### Calculated Debye temperature and Young's modulus for crystals that contain antimony

The table below holds Debye temperature and Young's modulus for 11 crystals that contain antimony. All values were calculated with PBEsol using the unnamed plane-wave code.

```
crystal                elastic Debye temperature (K)  Young's modulus (GPa)
LiSbSe2 (I4_1/amd)                             283.8                  77.53
In6SbAsP4 (C222)                               257.4                  72.18
AlGaInSb3 (Cm)                                 239.2                  67.58
Ga2In5Sb7 (R3m)                                201.4                  55.04
Zn2Sn2SbP3 (C2)                                304.6                  89.76
ZnSnSbP (Cc)                                   270.7                  79.84
Al4SbAs3 (Pm-3m)                               248.3                  53.11
ZnSiSbAs (I2_12_12_1)                          310.3                  92.38
InSb (zinc blende)                             195.0                  53.63
Li9SbAs2 (Immm)                                422.6                  73.10
Zn2Si2SbAs3 (C2)                               336.3                 101.67
```

Where the Debye temperature is higher, the Young's modulus is mostly higher too. Counterexample: Debye temperature of Li9SbAs2 is higher than that of Zn2Sn2SbP3 (422.6 K, 304.6 K), yet the Young's modulus of Li9SbAs2 is lower (73.10 GPa, 89.76 GPa). Crystals that contain zinc: 4, mean Young's modulus 90.91 GPa. All others: mean 64.60 GPa.